Single layers and their minimum direct gap and electron affinity

In this section I turn to 9 single layers. Their minimum direct gap and electron affinity, as listed below, come from calculations with PW91 that I carried out in Quantum ESPRESSO.

| crystal | minimum direct gap (eV) | electron affinity (eV) |
|---|---|---|
| SnS2 | 1.8 | 5.346 |
| CaHgCl4 | 2.6 | 5.224 |
| KBiCl4 | 2.8 | 4.856 |
| NaBiCl4 | 3.0 | 4.832 |
| InS | 1.7 | 4.766 |
| InSe | 1.5 | 4.617 |
| PbBi2Te4 | 1.3 | 4.491 |
| WMoS4 | 1.7 | 4.198 |
| InTe | 1.4 | 4.171 |

The largest minimum direct gap in the table belongs to NaBiCl4 and the smallest to PbBi2Te4. A larger minimum direct gap goes, in most cases, with a larger electron affinity.

A counterexample: NaBiCl4 (minimum direct gap 3.0 eV, electron affinity 4.832 eV) and SnS2 (minimum direct gap 1.8 eV, electron affinity 5.346 eV). The minimum direct gap of NaBiCl4 is larger, yet its electron affinity is smaller. If I take only the 3 crystals that contain chlorine, the mean minimum direct gap comes to 2.8 eV. The remaining crystals give a mean of 1.6 eV.